For 10 crystals that contain potassium, the table gives the minimum optical phonon frequency and band gap as obtained from PBEsol calculations carried out with the unnamed plane-wave code.

| crystal | structure | min. optical phonon at Γ (cm⁻¹) | band gap (eV) |
|---|---|---|---|
| K2GaBO4 | F-43m | -215 | 3.379 |
| KPbAs | P4_2/mmc | -118 | 0.000 |
| KErH2 | P-3m1 | -42 | 0.000 |
| RbKCuBr4 | I-4m2 | -39 | 0.179 |
| K5CuSb2 | R-3m | 37 | 0.849 |
| KCd4P3 | R-3m | 41 | 0.000 |
| K4PI | R-3m | 43 | 0.000 |
| ThKCuS3 | Cmcm | 45 | 1.908 |
| K2GaInS4 | I-4 | 56 | 2.179 |
| K4PCl | R-3m | 58 | 0.000 |

Among the entries, 3 crystals contain phosphorus. Their band gap averages 0.000 eV, while the others average 1.213 eV. If the crystals are sorted by band gap, their minimum optical phonon frequency shows no clear pattern.

When reading the phonon table, keep in mind that a negative value is the usual way of writing an imaginary frequency. Even a single one is enough to conclude that the structure is not stable in this form.